Band gaps of crystals that contain oxygen: calculated values

Using the unnamed code with HSE06, I calculated the band gaps of 6 crystals that contain oxygen, and these are the values. The calculations start from structures previously relaxed with PBE+D3(BJ). Unlike the other columns, the mean atomic mass follows directly from the formula.

```
crystal	structure	mean atomic mass (u)	band gap (eV)
RuWO4	P-6m2	58.15	0.000
Sr2CdFe2Sb2O8	I4/mmm	51.39	0.000
S3O4	Pmmm	22.88	0.000
Ag2SO4	Fddd	44.54	2.947
SnPbO3	Cmcm	74.78	2.991
MgO	rock salt	20.15	6.517
```

Knowing the band gap of a crystal here says little about its mean atomic mass.